The table lists the work function and density of states near the Fermi level of 19 films that contain nitrogen, all calculated with LDA in SIESTA. Relaxation of the crystal structures had been done beforehand with PBEsol.

| crystal | crystal structure | film | work function (eV) | DOS within 0.2 eV of the Fermi level (states/eV per atom) |
|---|---|---|---|---|
| VMoN2(11-20) | P-6m2 | 8.5 Å | 4.41 | 0.58 |
| Ta2CN(11-20) | P3m1 | 9.7 Å | 4.10 | 0.48 |
| HfMoN2(100) | Pnnm | 7.5 Å | 4.08 | 0.70 |
| HfWCN(11-20) | P3m1 | 5.9 Å | 3.90 | 0.54 |
| HfTaN2(11-20) | P-6m2 | 7.5 Å | 3.86 | 0.56 |
| TaNbN2(11-20) | P-6m2 | 5.9 Å | 3.85 | 0.64 |
| TaNbN(100) | P4/nmm | 4.7 Å | 3.61 | 0.81 |
| ZrTi2CN2(11-20) | P3m1 | 6.2 Å | 3.28 | 0.46 |
| Zr2Hf2CN3(11-20) | P-3m1 | 7.9 Å | 3.26 | 0.55 |
| TiMoN(110) | Imma | 7.4 Å | 3.25 | 0.69 |
| HfTiN(100) | Cmmm | 13.9 Å | 3.13 | 0.60 |
| Ti4NbN5(001) | Immm | 22.6 Å | 3.12 | 0.42 |
| Hf2CN(10-10) | P-3m1 | 8.2 Å | 3.04 | 0.60 |
| Zr2N(001) | rutile | 4.9 Å | 2.97 | 0.96 |
| Ti2N(110) | I4_1/amd | 7.3 Å | 2.93 | 0.89 |
| Ti2NbN3(110) | I4/mmm | 4.3 Å | 2.84 | 0.63 |
| HfTiN2(110) | P4/mmm | 8.8 Å | 2.51 | 0.49 |
| ZrHf2Ti2N5(010) | Imm2 | 4.4 Å | 2.51 | 0.56 |
| ZrHfN2(110) | P4/mmm | 4.5 Å | 2.43 | 0.46 |

Of all entries, VMoN2(11-20) shows the largest work function and ZrHfN2(110) the smallest, with 4.41 eV and 2.43 eV respectively. In this table, the density of states near the Fermi level and the work function show no clear relation. Of the entries, 3 contain molybdenum, and their mean work function is 3.91 eV, compared with 3.21 eV for the remaining crystals. Consider HfMoN2(100) and TiMoN(110): the densities of states near the Fermi level are nearly equal, 0.70 states/eV per atom and 0.69 states/eV per atom, but the work functions are 4.08 eV and 3.25 eV.